Table of change in volume per atom and substitution energy for a set of zirconium-doped crystals that contain oxygen

We ran PBE calculations in the unnamed plane-wave code for 12 zirconium-doped crystals that contain oxygen. The table gives the resulting change in volume per atom and substitution energy for each of them.

| crystal | crystal structure | defect | change in volume (%) | substitution energy (eV) |
|---|---|---|---|---|
| AlGaIn2O6 | P-6m2 | Zr-doped, cell of 30 atoms | 0.874 | -3.8 |
| Ba2NaOsO6 | Fm-3m | Zr-doped, cell of 40 atoms | 2.136 | -0.9 |
| TiO2 | Pbca | Zr-doped, cell of 48 atoms | 1.468 | -0.8 |
| BaSrTi2O6 | P4mm | Zr-doped, cell of 30 atoms | 2.249 | -0.6 |
| TiAlO3 | R-3 | Zr-doped, cell of 40 atoms | 1.776 | -0.3 |
| HfSnO4 | I4_1/amd | Zr-doped, cell of 24 atoms | 0.271 | 0.1 |
| HfGeO4 | I4_1/a | Zr-doped, cell of 24 atoms | 0.259 | 0.1 |
| ScTaO4 | C2/c | Zr-doped, cell of 24 atoms | 0.307 | 1.4 |
| YScTa2O8 | P2 | Zr-doped, cell of 48 atoms | 0.197 | 1.8 |
| Na3VO4 | I-42m | Zr-doped, cell of 32 atoms | 3.568 | 1.8 |
| Sc3GaO6 | R-3 | Zr-doped, cell of 40 atoms | 0.935 | 1.9 |
| Sc2AlGaO6 | R3 | Zr-doped, cell of 40 atoms | 1.900 | 2.5 |

Zr-doped Sc2AlGaO6 stands out with the highest substitution energy in the table (2.5 eV), and Zr-doped AlGaIn2O6 has the lowest substitution energy (-3.8 eV). We see no clear connection between the change in volume per atom and the substitution energy across these crystals. Each defect is neutral, and any atom added or removed is exchanged with its pure element.